The calculations used PBEsol in VASP 6.6.1 and cover 16 films with (11-20) faces. For each, the table gives the band gap and electron affinity. The calculations used structures that had previously been relaxed with PBE.

```
crystal            crystal structure                    film  band gap (eV)  electron affinity (eV)
ZnGeN2(11-20)                    R3m                   9.7 Å           0.28                    5.12
AlGa2SbAs2(11-20)               P3m1                   6.3 Å           0.27                    4.77
InCuO2(11-20)                    R3m                   3.5 Å           0.82                    4.45
Li2Ga2Se3S(11-20)                  –   8 Å, S at the surface           1.36                    4.42
Ge3C(11-20)                        –  7 Å, Ge at the surface           0.18                    4.35
CdHgTeSe(11-20)                    –  9 Å, Te at the surface           1.13                    4.27
ZnCd2S3(11-20)                  P3m1                   6.1 Å           1.87                    4.10
InAlSb2(11-20)                  P3m1                   9.1 Å           1.00                    3.93
AlGa2As3(11-20)                 P3m1                   4.1 Å           1.68                    3.72
LiScS2(11-20)                   R-3m                   3.7 Å           2.85                    3.43
YScInN3(11-20)                  P3m1                  10.1 Å           0.97                    2.77
Ge(11-20)                   P6_3/mmc         4.1 Å, H-capped           2.61                    2.77
ScAlN2(11-20)                   P3m1                   5.0 Å           1.71                    2.61
Li3As(11-20)                  P6/mmm                   4.5 Å           1.08                    2.35
Na3ICl2(11-20)                 P-3m1                   8.5 Å           3.36                    2.30
SnC(11-20)                  wurtzite         5.4 Å, H-capped           2.86                    2.14
```

In most cases, the crystals with the larger electron affinity have the smaller band gap. The tendency does not hold for ZnCd2S3(11-20) and Li3As(11-20). Although ZnCd2S3(11-20) has a larger electron affinity, 4.10 eV compared with 2.35 eV, its band gap of 1.87 eV is larger than the 1.08 eV of Li3As(11-20). The mean electron affinity is 4.30 eV among the 3 crystals that contain gallium and 3.43 eV among the others. The electron affinity is largest for ZnGeN2(11-20) and smallest for SnC(11-20).